Below are 9 crystals with the Heusler structure. For each one, the table shows the mean nearest-neighbour distance and Poisson's ratio that come out of our r2SCAN calculations in VASP.

| crystal | mean nearest-neighbour distance (Å) | Poisson's ratio |
|---|---|---|
| Ni2AgGe | 2.56 | 0.4718 |
| MnNi2Sb | 2.61 | 0.4045 |
| TiTaRu2 | 2.70 | 0.3453 |
| AlRu2Mo | 2.63 | 0.3393 |
| FeRu2Sn | 2.68 | 0.3028 |
| MnGaCo2 | 2.46 | 0.2731 |
| NbAlFe2 | 2.54 | 0.2402 |
| TaAlFe2 | 2.54 | 0.2254 |
| VAlFe2 | 2.45 | 0.2228 |

When the Poisson's ratio goes up, the mean nearest-neighbour distance mostly goes up with it. Compare Ni2AgGe with FeRu2Sn. With 0.4718 against 0.3028, Ni2AgGe has the higher Poisson's ratio, yet its mean nearest-neighbour distance of 2.56 Å comes out smaller than the 2.68 Å we find for FeRu2Sn.